Calculated defect formation energy, outward shift of the neighbours, maximum shift of a host atom and density of states near the Fermi level of indium vacancies

The table lists the defect formation energy, outward shift of the neighbours, maximum shift of a host atom and density of states near the Fermi level of 12 indium vacancies, all calculated with PBEsol in the unnamed code.

```
crystal         crystal structure                                                       defect  defect formation energy (eV)  mean outward shift of neighbours (Å)  max. shift of a host atom (Å)  DOS within 0.4 eV of the Fermi level (states/eV per atom)
InNi3Sn2                   P6/mmm                                 In vacancy, cell of 35 atoms                           2.5                                 0.034                           0.03                                                      0.490
Ac3In                    P6_3/mmc                                 In vacancy, cell of 23 atoms                           2.0                                 0.049                           0.08                                                      1.255
GaInP2                       R-3m                                 In vacancy, cell of 27 atoms                           2.0                                 0.094                           0.10                                                      0.524
InCu3O2                      R-3m                                 In vacancy, cell of 23 atoms                           0.6                                -0.108                           0.11                                                      0.167
Al3In                      I4/mmm                                 In vacancy, cell of 35 atoms                           0.4                                -0.121                           0.22                                                      0.450
In7Sb2As5                    Immm                   In vacancy (site 3 of 4), cell of 27 atoms                           1.6                                -0.077                           0.23                                                      0.578
Ba4Mg2In2Si3Ge               Fmm2                                 In vacancy, cell of 23 atoms                           1.6                                 0.010                           0.24                                                      0.509
In4CuAg                      I422                                 In vacancy, cell of 23 atoms                           0.8                                -0.051                           0.31                                                      0.411
In3Cu8Sn                      R3m  In vacancy (next to 12 Cu, 1 In and 3 Sn), cell of 35 atoms                           0.5                                -0.071                           0.46                                                      0.300
In3Cu8Ag                      R3m  In vacancy (next to 3 Ag, 12 Cu and 1 In), cell of 35 atoms                           1.9                                -0.051                           0.53                                                      0.363
GaIn2Sb3                     P3m1                   In vacancy (site 1 of 2), cell of 23 atoms                           2.1                                -0.459                           0.53                                                      0.350
In2Ni6BiSb                   Pmm2                   In vacancy (site 1 of 2), cell of 29 atoms                           2.8                                 0.108                           0.75                                                      0.683
```

Where the outward shift of the neighbours was larger, the density of states near the Fermi level was usually higher too. One counterexample was the In vacancy in InNi3Sn2, whose outward shift of the neighbours of 0.034 Å was larger than that of the In vacancy in In7Sb2As5, at -0.077 Å. Its density of states near the Fermi level, 0.490 states/eV per atom, was nevertheless lower than the 0.578 states/eV per atom found for the In vacancy in In7Sb2As5.

Averaged over the 4 crystals that contain copper, the density of states near the Fermi level was 0.310 states/eV per atom. For the rest it was 0.605 states/eV per atom. The density of states near the Fermi level ranged from 0.167 states/eV per atom for the In vacancy in InCu3O2 to 1.255 states/eV per atom for the In vacancy in Ac3In.

Energies of the defects, all neutral, were given for atoms exchanged with the pure elements.